# Calculated degree of spin polarisation near the Fermi level, density of states near the Fermi level and maximum atomic spin moment of crystals that contain ruthenium

For this exercise we take 6 crystals that contain ruthenium and tabulate their degree of spin polarisation near the Fermi level, density of states near the Fermi level and maximum atomic spin moment, values that were calculated with BLYP using SIESTA 5.4.2. We start from structures that had already been relaxed with PBE.

| crystal | degree of spin polarisation (%) | DOS within 0.2 eV of the Fermi level (states/eV per atom) | max. spin moment of an atom (μB) |
|---|---|---|---|
| GaRu3 (P6_3/mmc) | 11.9 | 1.4 | 0.221 |
| KLaRu2Se6 (P4/mmm) | 8.6 | 1.1 | 0.660 |
| NbRuO4 (Cmmm) | 41.6 | 0.6 | 0.700 |
| CaLaRu2O6 (Fm-3m) | 33.6 | 0.6 | 0.807 |
| Co2PdRuGe2 (P-6m2) | 44.5 | 1.2 | 0.978 |
| Sr2RuSnO6 (I4/m) | 99.6 | 0.4 | 1.356 |

Broadly speaking, the crystals with a higher degree of spin polarisation near the Fermi level are also those with a larger maximum atomic spin moment, though the link is a tendency rather than a rule. GaRu3 and KLaRu2Se6 go against this tendency. GaRu3 has the higher degree of spin polarisation near the Fermi level (11.9 % against 8.6 %), yet its maximum atomic spin moment is smaller: 0.221 μB against 0.660 μB. For the 3 crystals that contain oxygen, the degree of spin polarisation near the Fermi level averages 58.3 %, whereas the remaining crystals have a mean of 21.7 %. The degree of spin polarisation near the Fermi level ranges from 8.6 % for KLaRu2Se6 up to 99.6 % for Sr2RuSnO6.